I run PBEsol calculations in VASP 6.6.1 for 10 crystals that contain oxygen, and the table shows the resulting formation energy and minimum direct gap. The mean atomic mass is taken from the formula, not from the calculations.

| crystal | structure | formation energy (eV/atom) | minimum direct gap (eV) | mean atomic mass (u) |
|---|---|---|---|---|
| HfSi4GeO12 | C2 | −2.75 | 4.808 | 30.86 |
| RbSrCO3F | P-6m2 | −2.49 | 4.219 | 36.01 |
| AuAsP2O7 | C2 | −1.53 | 2.360 | 40.53 |
| Sr2ZnMoO6 | Fm-3m | −2.45 | 2.321 | 43.26 |
| NaLiHfMoO6 | R3 | −2.53 | 2.288 | 40.04 |
| GePb3O5 | I4/mcm | −1.30 | 1.744 | 86.02 |
| ZrSiGe2O6 | P4/mmm | −1.95 | 1.216 | 36.06 |
| TlCu7O4 | C2/m | −0.43 | 0.522 | 59.43 |
| CsTe2O6 | R-3m | −1.31 | 0.427 | 53.79 |
| Li2AuAsO4 | P-42m | −1.31 | 0.372 | 43.72 |

Of all the crystals here, HfSi4GeO12 comes out with the largest minimum direct gap (4.808 eV), while Li2AuAsO4 has the smallest (0.372 eV). As a rule, though not a strict one, a crystal with a higher formation energy has a smaller minimum direct gap. Against this tendency, AuAsP2O7 has a higher formation energy than NaLiHfMoO6 (−1.53 eV/atom against −2.53 eV/atom) and yet a larger minimum direct gap (2.360 eV against 2.288 eV).